The table lists the mean nearest-neighbour distance and band gap of 12 sheets that contain selenium. All values were calculated with PBE+D3 in VASP.

```
crystal                        form  mean nearest-neighbour distance (Å)  band gap (eV)
Bi2Te2Se                   3 layers                                3.068           0.39
Bi2Se3                 single layer                                2.911           0.91
Sb2Se3                     2 layers                                2.675           0.75
As2Se3                     2 layers                                2.669           0.56
SnSeS                  single layer                                2.649           0.93
In2SeS                 single layer                                2.605           1.63
GaInSe2     turned 180°, Se over In                                2.577           0.97
Ga2TeSe                single layer                                2.519           1.24
Ga6Te3Se2S             single layer                                2.501           1.14
AlGaSeS                single layer                                2.387           1.93
AlGa5Se3S3             single layer                                2.379           1.87
Al5GaSe3S3             single layer                                2.359           1.82
```

As a tendency, the mean nearest-neighbour distance is smaller in crystals whose band gap is larger. This does not hold for every pair. Bi2Se3 does not fit the pattern when set beside As2Se3. Its band gap is larger (0.91 eV against 0.56 eV). Its mean nearest-neighbour distance is larger (2.911 Å against 2.669 Å). The same holds for In2SeS and Ga6Te3Se2S. The band gap of In2SeS is 1.63 eV, and that of Ga6Te3Se2S is 1.14 eV. So In2SeS has the larger band gap. But the mean nearest-neighbour distance of In2SeS is larger, with 2.605 Å against 2.501 Å. At the top of the range in mean nearest-neighbour distance stands Bi2Te2Se, with 3.068 Å. At the bottom stands Al5GaSe3S3, with 2.359 Å.